### Computed density and mean nearest-neighbour distance for selected crystals that contain niobium

For this exercise, the density and mean nearest-neighbour distance of 18 crystals that contain niobium were calculated with PET-MAD-S 1.6, using UPET 0.3.1, and collected in the table below. We obtained the mean atomic mass from the formula of each crystal, not from the calculations.

| crystal | structure | density (g/cm³) | mean atomic mass (u) | mean nearest-neighbour distance (Å) |
|---|---|---|---|---|
| KNbS3 | R3m | 3.185 | 46 | 2.51 |
| ZrTi2NbSi6Ge2 | C222 | 5.405 | 49 | 2.59 |
| SrNbSeO2 | P4/mmm | 5.540 | 58 | 2.33 |
| NbVSi2 | Immm | 5.763 | 50 | 2.51 |
| Ti3NbSi2Ge2 | Pm | 5.784 | 55 | 2.57 |
| Sr2NbSnO6 | P4/mmm | 5.998 | 48 | 2.19 |
| TaNbSe8 | P422 | 6.537 | 91 | 2.57 |
| Nb3WO8 | Immm | 7.065 | 49 | 1.99 |
| SrNb2PbO6 | P4/mmm | 7.224 | 58 | 2.19 |
| Nb3CrN4 | Imm2 | 7.831 | 48 | 2.16 |
| TiNbMo2 | Heusler | 8.370 | 83 | 2.78 |
| TiTaNb2C4 | P4mm | 8.730 | 58 | 2.19 |
| TaNbAs2 | P3m1 | 9.361 | 106 | 2.56 |
| TaNbAsP | Pc | 9.461 | 95 | 2.56 |
| Zr2Hf2NbC3N2 | Imm2 | 9.531 | 70 | 2.28 |
| TiTaNbN3 | C2/c | 9.778 | 61 | 2.13 |
| Ta3Nb2C5 | I4/mmm | 11.711 | 79 | 2.23 |
| NbWMo2 | Cmm2 | 11.904 | 117 | 2.73 |

The density was highest for NbWMo2 and lowest for KNbS3, with values of 11.904 g/cm³ and 3.185 g/cm³. The table showed a tendency for the density to be higher in crystals whose mean atomic mass was higher. For SrNbSeO2 compared with Nb3CrN4, the tendency was reversed. The mean atomic mass was 58 u against 48 u, while the density was 5.540 g/cm³ against 7.831 g/cm³, so SrNbSeO2 had the higher mean atomic mass and still the lower density. Despite having the heavier atoms, SrNbSeO2 was the less dense crystal. Its volume per atom was 17.473 Å³, while that of Nb3CrN4 was 10.251 Å³. Density is the mean atomic mass divided by the volume per atom, and here the volume ratio exceeded the mass ratio. The 3 crystals that contain carbon had a mean density of 9.991 g/cm³, against 7.280 g/cm³ for the rest.